**Worked example with crystals that contain titanium: electronic permittivity, mean nearest-neighbour distance and band gap**

Here we look at 6 crystals that contain titanium. For each one, the table gives the electronic permittivity, mean nearest-neighbour distance and band gap as calculated with PBEsol using Quantum ESPRESSO. A general point about PBEsol: its band gaps are usually smaller than those found in measurements.

| crystal | electronic relative permittivity | mean nearest-neighbour distance (Å) | band gap (eV) |
|---|---|---|---|
| HfTiO4 (F-43m) | 2.7 | 1.8289 | 4.1 |
| TiGeO4 (P321) | 3.0 | 1.7690 | 3.8 |
| TiO2 (P6_3/mmc) | 3.2 | 1.8051 | 3.3 |
| Sr2TiSnO6 (I4/m) | 5.0 | 2.0868 | 3.1 |
| TiGeO4 (Pnc2) | 5.9 | 1.8689 | 2.5 |
| BaTi2PbO6 (Fm-3m) | 7.7 | 2.1385 | 1.9 |

Sorting the table by electronic permittivity gives the crystals in exactly the reverse of the order you get by sorting by band gap. A quick scan shows that the band gap ranges from 1.9 eV for BaTi2PbO6 up to 4.1 eV for HfTiO4.